# Calculated density and volume per atom for crystals of space group Cm

The following table covers 9 crystals of space group Cm. It shows their calculated density and volume per atom, obtained with PBE in the unnamed code. The mean atomic mass is not a calculated result. It follows directly from the formula of each crystal.

| crystal | mean atomic mass (u) | density (g/cm³) | volume per atom (Å³) |
|---|---|---|---|
| GeSb2Te4 | 118.08 | 6.072 | 32.29 |
| Al4As3 | 47.53 | 3.255 | 24.25 |
| Mg5Se | 33.42 | 2.364 | 23.48 |
| MgS | 28.18 | 2.025 | 23.11 |
| Zn9BeCd2S12 | 50.29 | 4.072 | 20.51 |
| HfSn3O8 | 55.22 | 6.429 | 14.26 |
| GaN | 41.87 | 5.910 | 11.76 |
| AlN | 20.49 | 3.189 | 10.67 |
| SiC | 20.05 | 3.170 | 10.50 |

HfSn3O8 has the highest density in the table, 6.429 g/cm³. At the other end, MgS has the lowest density, 2.025 g/cm³. For most crystals here, the mean atomic mass and the density change in the same direction. A higher mean atomic mass usually comes with a higher density.

The tendency does not hold everywhere. Take Mg5Se and AlN. The mean atomic mass of Mg5Se is 33.42 u and that of AlN is 20.49 u, so Mg5Se has the higher mean atomic mass. Even so, the density of Mg5Se is lower than that of AlN, 2.364 g/cm³ compared with 3.189 g/cm³. The atoms of Mg5Se are heavier than those of AlN, yet Mg5Se is the less dense of the two. The reason is that they take up more room, 23.48 Å³ per atom against 10.67 Å³. Density is the mean atomic mass divided by the volume per atom, so the extra room more than makes up for the heavier atoms. Likewise, compare MgS with SiC. The mean atomic mass is higher for MgS, at 28.18 u rather than 20.05 u. The density does not follow this order. It is lower for MgS, 2.025 g/cm³ against 3.170 g/cm³. At first sight it is odd that MgS is less dense than SiC, since its atoms are heavier. The volume per atom explains it. It is 23.11 Å³ for MgS and 10.50 Å³ for SiC. Because density is mass over volume, this difference outweighs the larger mass.